Calculated minimum direct gap and electron affinity of films that contain sulfur

CP2K calculations with PBE+D3(BJ) give the minimum direct gap and electron affinity listed here for 12 films that contain sulfur. Structures had been relaxed with PBEsol before these calculations.

```
crystal          crystal structure    film  minimum direct gap (eV)  electron affinity (eV)
CdPbS2(10-10)                 R-3m   6.9 Å                      1.4                   4.211
AlGaS3(010)                     Cm   5.4 Å                      1.7                   4.023
Hg2SeS(11-20)                 P3m1   4.3 Å                      1.5                   3.945
Mg3Se2S(100)                 I-4m2   4.1 Å                      3.3                   2.905
AgBi2S3Br(010)              P2_1/m   8.0 Å                      0.9                   4.375
MgS(110)                 rock salt   9.2 Å                      1.3                   3.845
Zn3TeSeS(11-20)               P3m1   4.0 Å                      2.8                   2.853
In2S3(0001)                   R-3c  11.7 Å                      1.0                   5.967
Zn3HgS4(11-20)                P3m1   5.8 Å                      2.2                   3.874
ZnS(11-20)                wurtzite   7.6 Å                      2.8                   3.425
AgGaS2(110)                  I-42d   8.0 Å                      1.9                   4.166
CuSbS2(100)                   Pnma   9.0 Å                      0.7                   4.713
```

The largest minimum direct gap belongs to Mg3Se2S(100) (3.3 eV), the smallest to CuSbS2(100) (0.7 eV). The minimum direct gap and the electron affinity tend to move in opposite directions: a larger minimum direct gap mostly comes with a smaller electron affinity. An exception: AgGaS2(110) has a larger minimum direct gap than MgS(110) (1.9 eV against 1.3 eV), while its electron affinity is larger (4.166 eV against 3.845 eV). Mean minimum direct gap: 2.6 eV for the 3 crystals that contain zinc, 1.5 eV for the rest.